Listed below are the degree of spin polarisation near the Fermi level, maximum atomic spin moment and density of states near the Fermi level of 16 crystals of three elements, as calculated with PBEsol using FLEUR.

\begin{tabular}{lrrrr}
\hline
crystal & structure & degree of spin polarisation (\%) & max. spin moment of an atom (μB) & DOS within 0.2 eV of the Fermi level (states/eV per atom) \\
\hline
Co6WMo & P-6m2 & 5 & 0.3 & 0.769 \\
MnCo3Pt2 & P4/mmm & 7 & 2.1 & 1.145 \\
MnFe5Co4 & P4/mmm & 21 & 2.7 & 0.936 \\
Mn2Al3Co & P4/mmm & 28 & 2.3 & 0.470 \\
FePd6Sb & P4/mmm & 41 & 3.4 & 0.669 \\
HfCr3N4 & Cmmm & 47 & 2.3 & 0.631 \\
Fe3Co3Pt2 & Pmmm & 48 & 2.8 & 1.036 \\
Co3Si2Ge & Cmmm & 49 & 0.5 & 0.838 \\
SrMn2Sb2 & P-3m1 & 49 & 3.0 & 1.198 \\
VCr5Co4 & P4/mmm & 54 & 1.6 & 0.923 \\
FeNiPt2 & P2/m & 59 & 3.0 & 0.935 \\
CoAu2Sn & Heusler & 62 & 1.4 & 1.154 \\
FeNi2Pt & R-3m & 63 & 2.7 & 1.041 \\
MnAlFe2 & Heusler & 78 & 2.1 & 0.516 \\
MnFe2Si & Heusler & 98 & 2.4 & 1.001 \\
CrCoBr4 & Cmmm & 100 & 3.1 & 0.790 \\
\hline
\end{tabular}

Within this set, the densities of states near the Fermi level and degrees of spin polarisation near the Fermi level show no evident correlation. The density of states near the Fermi level of MnCo3Pt2 is 1.145 states/eV per atom, close to the 1.154 states/eV per atom of CoAu2Sn, whereas the degree of spin polarisation near the Fermi level is 7 % for MnCo3Pt2 and 62 % for CoAu2Sn. A mean density of states near the Fermi level of 1.039 states/eV per atom is obtained for the 4 crystals that contain platinum, compared with 0.825 states/eV per atom for the rest. The highest density of states near the Fermi level in the table is found for SrMn2Sb2, at 1.198 states/eV per atom, and the lowest for Mn2Al3Co, at 0.470 states/eV per atom.